Using SevenNet with SevenNet-0, we calculated the density and mean nearest-neighbour distance of 8 crystals that contain oxygen. The table summarises these values. The mean atomic mass is not a calculated result. It follows directly from the chemical formula.

```
crystal,density (g/cm³),mean nearest-neighbour distance (Å),mean atomic mass (u)
TiSiO4 (Cmc2_1),1.9,1.6620,23
ScAlO3 (R3c),4.0,1.9255,24
Ba2ZrHfS3O3 (Cmmm),5.6,2.4449,69
Sr2ZrHfO6 (P4mm),6.2,2.1934,54
CsW2O6 (Fd-3m),6.8,2.1152,66
TiCuPbO4 (I4mm),6.8,2.0541,55
TiNbPb2O6 (Pmm2),8.1,2.0721,65
HfWO4 (Pc),10.0,2.0826,71
```

- For the density, the two extremes are HfWO4, at 10.0 g/cm³, and TiSiO4, at 1.9 g/cm³.
- There is a general tendency for the mean atomic mass to be higher in crystals whose density is higher.
- Compare TiCuPbO4 with Ba2ZrHfS3O3. Although the density of TiCuPbO4 (6.8 g/cm³) is higher than that of Ba2ZrHfS3O3 (5.6 g/cm³), the mean atomic mass of TiCuPbO4 (55 u) is lower than that of Ba2ZrHfS3O3 (69 u).
- Why is Ba2ZrHfS3O3 less dense than TiCuPbO4 when its atoms are heavier? Density is the mean atomic mass over the volume per atom, and the volume per atom of Ba2ZrHfS3O3 is 20.4 Å³, against 13.3 Å³ for TiCuPbO4. The larger volume fully accounts for the lower density.

It is worth remembering that not all crystals considered here are known to be makeable. Calculations of this kind cannot settle that, and some exist only on paper.